Computed effective hole mass, elastic constant C33 and effective electron mass across crystals that contain antimony

In this experiment the effective hole mass, elastic constant C33 and effective electron mass of 11 crystals that contain antimony were computed with r2SCAN, and VASP 6.6.1 was used for all runs. The table collects the results.

| crystal | structure | hole mass (mₑ) | C33 (GPa) | electron mass (mₑ) |
|---|---|---|---|---|
| AlGaIn2Sb4 | P-4m2 | 0.073 | 75 | 0.03 |
| CdSiSb2 | I-42d | 0.087 | 70 | 0.04 |
| AlGa2Sb3 | P3m1 | 0.098 | 110 | 0.04 |
| AlInSbAs | P3m1 | 0.132 | 121 | 0.05 |
| Al2GaSb3 | I-4m2 | 0.153 | 85 | 0.11 |
| GaB2SbAs2 | P3m1 | 0.176 | 236 | 0.16 |
| Al4GaSb2As3 | I-4m2 | 0.226 | 101 | 0.18 |
| AlBSbP | P3m1 | 0.265 | 234 | 0.26 |
| B2SbAs | R3m | 0.210 | 295 | 0.30 |
| B2SbAs | P-4m2 | 0.222 | 240 | 0.32 |
| Al6SbAs5 | P3m1 | 0.298 | 147 | 0.32 |

Of all crystals in the table, B2SbAs (R3m) has the highest elastic constant C33, at 295 GPa, and CdSiSb2 the lowest, at 70 GPa. Crystals with a higher elastic constant C33 tend to have a larger effective electron mass as well. Compare AlGa2Sb3 with Al2GaSb3: although AlGa2Sb3 has the higher elastic constant C33, 110 GPa as opposed to 85 GPa, its effective electron mass (0.04 mₑ) is smaller than that of Al2GaSb3 (0.11 mₑ). GaB2SbAs2 and B2SbAs (P-4m2) sit almost level in elastic constant C33 (236 GPa and 240 GPa), while their effective electron mass values, 0.16 mₑ and 0.32 mₑ, are well apart. The 4 crystals that contain boron have a mean elastic constant C33 of 251 GPa, the others one of 101 GPa.